Crystals that contain vanadium: minimum optical phonon frequency, mean nearest-neighbour distance and density

Below are the minimum optical phonon frequency, mean nearest-neighbour distance and density of 13 crystals that contain vanadium. The values are results of PET-OMat-S calculations carried out with UPET 0.3.1. The mean atomic mass depends only on the formula and is therefore not a calculated result.

| crystal | mean atomic mass (u) | min. optical phonon at Γ (cm⁻¹) | mean nearest-neighbour distance (Å) | density (g/cm³) |
|---|---|---|---|---|
| Na2VCS (P-6m2) | 28.2 | -177 | 2.3997 | 2.333 |
| KVSO2 (P4mm) | 30.8 | -234 | 2.1131 | 2.924 |
| Li2VAlO4 (Pmmn) | 19.5 | 103 | 1.8837 | 3.179 |
| Ti2VGeO8 (Cmm2) | 28.9 | -122 | 1.9365 | 4.630 |
| VP2 (P6/mmm) | 37.6 | -227 | 2.4691 | 4.795 |
| HfVS4 (Pc) | 59.6 | 81 | 2.4182 | 5.425 |
| ZrV2 (cubic Laves) | 64.4 | 101 | 2.7475 | 6.465 |
| HfVO4 (P2_1/c) | 48.9 | -28 | 1.9697 | 7.065 |
| V2Zn5In (C222) | 68.0 | 58 | 2.7328 | 7.077 |
| VMoAs2 (P3m1) | 74.2 | 101 | 2.5235 | 7.785 |
| ScVHg (I4mm) | 98.8 | 108 | 2.8965 | 8.560 |
| V2Co3PtSi2 (Pm) | 66.2 | 72 | 2.3567 | 8.806 |
| Ta3VC2 (P3m1) | 103.0 | 56 | 2.1491 | 12.927 |

Crystals with a higher density mostly also have a higher mean atomic mass. This does not hold for V2Co3PtSi2 and VMoAs2: V2Co3PtSi2 has the higher density of the two, 8.806 g/cm³ compared with 7.785 g/cm³, while its mean atomic mass of 66.2 u is lower than the 74.2 u of VMoAs2. Although the atoms of VMoAs2 are heavier on average, VMoAs2 is less dense than V2Co3PtSi2. This is because its volume per atom, 15.823 Å³, is larger than that of V2Co3PtSi2, 12.492 Å³, by a greater factor. Of the crystals in the table, 3 contain sulfur. Their mean density is 3.561 g/cm³, while that of the others is 7.129 g/cm³. The density is highest for Ta3VC2 (12.927 g/cm³) and lowest for Na2VCS (2.333 g/cm³). The table reports imaginary phonon frequencies as negative values. Any such value means that the structure is unstable in its present form. Not all of these crystals are necessarily possible to make, and this is not shown by calculations of this kind. Some exist only on paper.